Computed with MACE-MPA-0 (MACE): maximum zone-centre phonon frequency without LO shift, elastic constant C12 and density for 10 crystals of space group F-43m.

| crystal | max. phonon at Γ, no LO shift (cm⁻¹) | C12 (GPa) | density (g/cm³) |
|---|---|---|---|
| ScGaAgPt | 211.45 | 109.0 | 10.1 |
| MgTi4CdO8 | 606.53 | 136.6 | 4.6 |
| AlCoMo2 | 300.21 | 196.0 | 8.3 |
| Mg4HfSiO8 | 786.37 | 112.0 | 4.7 |
| MnAlNiSi | 311.03 | 118.2 | 6.1 |
| InAu2Sn | 95.78 | 77.3 | 11.8 |
| MnGaNiPt | 207.31 | 175.0 | 11.4 |
| BaNaCePO6 | 672.36 | 82.7 | 5.5 |
| Cd4SiSnO8 | 709.67 | 102.5 | 6.5 |
| Fe2PtPb | 149.52 | 151.8 | 13.1 |

Where the maximum zone-centre phonon frequency without LO shift is higher, the density is mostly lower. Cd4SiSnO8 breaks the pattern relative to MgTi4CdO8, with a higher maximum zone-centre phonon frequency without LO shift (709.67 cm⁻¹ vs 606.53 cm⁻¹) but a higher density (6.5 g/cm³ vs 4.6 g/cm³).

The highest maximum zone-centre phonon frequency without LO shift belongs to Mg4HfSiO8 (786.37 cm⁻¹) and the lowest to InAu2Sn (95.78 cm⁻¹). The 4 crystals that contain oxygen have a mean maximum zone-centre phonon frequency without LO shift of 693.73 cm⁻¹, the others 212.55 cm⁻¹.